## Electron affinity, ionisation energy and band gap, films that contain strontium

Calculated with HISS in the unnamed plane-wave code: electron affinity, ionisation energy and band gap for 9 films that contain strontium. Before these runs, each structure was relaxed with PBEsol.

| crystal | crystal structure | film | electron affinity (eV) | ionisation energy (eV) | band gap (eV) |
|---|---|---|---|---|---|
| Sr2SO3(100) | – | 10 Å, S at the surface | 2.5 | 6.4 | 3.927 |
| Sr2SeO3(100) | – | 10 Å, Se at the surface | 2.9 | 6.1 | 3.230 |
| Ba6Sr5Ca4S15(100) | – | 11 Å, Ca at the surface | 2.2 | 5.2 | 2.952 |
| SrO2(100) | – | 10 Å, O at the surface | 1.0 | 5.8 | 4.806 |
| Ba2SrS3(100) | – | 11 Å, Ba at the surface | 1.6 | 4.6 | 3.008 |
| Sr2ZnAsP(100) | Cmc2_1 | 4.2 Å | 2.2 | 3.2 | 1.013 |
| Ba6Sr5Pb4S15(100) | – | 11 Å, Pb at the surface | 3.5 | 5.3 | 1.810 |
| Ra4Ba6Sr5S15(100) | – | 11 Å, Ra at the surface | 1.4 | 4.4 | 2.965 |
| BaSrCu2O3(100) | – | 13 Å, Sr at the surface | 1.7 | 5.4 | 3.721 |

Ionisation energy is highest for Sr2SO3(100) (6.4 eV) and lowest for Sr2ZnAsP(100) (3.2 eV). Crystals with a larger band gap mostly have a higher ionisation energy, with some exceptions. Compare Ba2SrS3(100) and Ba6Sr5Pb4S15(100). Ba2SrS3(100) has a larger band gap (3.008 eV vs 1.810 eV), but its ionisation energy is lower: 4.6 eV vs 5.3 eV. Mean ionisation energy: 5.9 eV for the 4 crystals that contain oxygen, 4.5 eV for the others.